## Volume per atom and density computed for crystals of space group Immm

This table contains calculated values of volume per atom and density for 7 crystals of space group Immm. The calculations used PBE and were carried out in the unnamed code. The mean atomic mass is not a calculated result. It follows directly from the chemical formula.

```
crystal	mean atomic mass (u)	volume per atom (Å³)	density (g/cm³)
K2ZrO2	40.28	32.47	2.06
Na2GaCl3	37.01	25.05	2.45
TiSi2	34.68	14.35	4.01
Cs2O2	74.45	27.55	4.49
Sn	118.71	28.05	7.03
Rh	102.91	14.05	12.16
BeIr2	131.15	13.28	16.41
```

Of all entries, K2ZrO2 has the largest volume per atom, 32.47 Å³, and BeIr2 the smallest, 13.28 Å³. A higher density is mostly accompanied by a smaller volume per atom. The tendency does not hold for Sn compared with Na2GaCl3. Although the density of Sn is higher (7.03 g/cm³ against 2.45 g/cm³), its volume per atom, 28.05 Å³, is larger than the 25.05 Å³ of Na2GaCl3. The higher density of Sn, relative to Na2GaCl3, is explained by mass alone. Its atoms weigh 118.71 u on average against 37.01 u, which more than compensates for the larger volume per atom of Sn.